### Maximum atomic spin moment and band gap across crystals that contain manganese

For 7 crystals that contain manganese we have calculated the maximum atomic spin moment and band gap with PBE0, using the unnamed code, and the results are collected in the following table. The geometries entering these calculations come from a prior relaxation with PBE. Unlike the other columns, the mean atomic mass is not calculated but simply read off from the formula.

```
crystal    structure  max. spin moment of an atom (μB)  band gap (eV)  mean atomic mass (u)
MnRh2O4       spinel                             4.050            3.5                    46
RbK2Mn2F7     I4/mmm                             4.255            4.8                    34
MnO             R-3m                             4.256            3.6                    35
MnHgSe2           Cm                             4.383            1.7                   103
MnS             R-3m                             4.385            3.6                    43
MnSe       NiAs type                             4.404            2.5                    67
MnSe       rock salt                             4.459            3.2                    67
```

The band gap ranges from 1.7 eV for MnHgSe2 up to 4.8 eV for RbK2Mn2F7. We can see a general tendency here: where the mean atomic mass is higher, the band gap is mostly smaller. For the 3 crystals that contain selenium, the mean band gap is 2.5 eV, and for all the others it is 3.9 eV.